For 7 crystals of space group C2/m that contain oxygen, the band gap, mean nearest-neighbour distance and density were calculated with PBE+U using SIESTA. The results are given in the table below. The mean atomic mass in the table was obtained from the chemical formula and was not a result of the calculations.

```
crystal     band gap (eV)  mean nearest-neighbour distance (Å)  density (g/cm³)  mean atomic mass (u)
Ca2ZrTiO6           3.002                                 2.07             4.18                    32
La2AlCu3O6          2.424                                 1.96             5.29                    49
ScAlCu2O4           2.100                                 1.91             4.64                    33
YAl2Cu3O6           1.940                                 1.93             4.95                    36
TaNbO5              1.677                                 1.94             5.94                    51
TaVO5               1.036                                 1.83             5.64                    45
NaAuO2              0.960                                 2.14             7.40                    63
```

Among these crystals, the band gap reached its maximum of 3.002 eV for Ca2ZrTiO6 and its minimum of 0.960 eV for NaAuO2. In most cases, a higher density was accompanied by a smaller band gap. For La2AlCu3O6 and ScAlCu2O4, the relation was reversed: La2AlCu3O6 had the higher density (5.29 g/cm³, compared with 4.64 g/cm³), yet its band gap (2.424 eV) was larger than that of ScAlCu2O4 (2.100 eV).